Calculated defect formation energy and gap between filled and empty levels for point defects in crystals that contain oxygen

Here are 13 point defects in crystals that contain oxygen, each with its defect formation energy and gap between filled and empty levels. None of these numbers is measured. They come from PBEsol calculations that I ran in Quantum ESPRESSO 7.5.

```
crystal     crystal structure                                      defect  defect formation energy (eV)  gap between filled and empty levels (eV)
Ba2TiSnO6                Amm2  O vacancy (next to 2 Sn), cell of 29 atoms                           4.0                                      0.68
Ag2O                    Pn-3m           Li interstitial, cell of 25 atoms                          −1.4                                      0.00
NaFeO2               P4_12_12           Li interstitial, cell of 33 atoms                          −0.5                                      0.00
WMoO6                    P4cc  O vacancy (next to 1 Mo), cell of 31 atoms                           2.4                                      0.00
Li3VO4                 Pmn2_1                 V vacancy, cell of 31 atoms                          12.9                                      0.87
GaInO3                    R-3           Cu interstitial, cell of 41 atoms                           3.3                                      0.00
MgZnO2                   P3m1         Mg-on-Zn antisite, cell of 36 atoms                          −2.4                                      1.91
AlInCu2O4                P2/m  Cu vacancy (site 1 of 2), cell of 31 atoms                           0.9                                      0.00
Li2NbBiO6                  R3  Li vacancy (site 2 of 2), cell of 39 atoms                           5.4                                      0.00
Zr2HfTiO8                C222                Zr vacancy, cell of 35 atoms                          17.1                                      0.06
Ba3In2SeO5             P4/mmm           Cu interstitial, cell of 34 atoms                           2.0                                      0.00
AlGaIn2O6                  R3                Ga vacancy, cell of 39 atoms                           9.2                                      0.00
LaYTa2O8                   C2           Cu interstitial, cell of 25 atoms                           4.1                                      0.02
```

The Zr vacancy in Zr2HfTiO8 has the highest defect formation energy here (17.1 eV), while the Mg-on-Zn antisite in MgZnO2 sits at the other end with −2.4 eV. Here the gap between filled and empty levels and the defect formation energy appear to go their own ways.

All defects here are neutral, and I give their energies for atoms exchanged with the pure elements.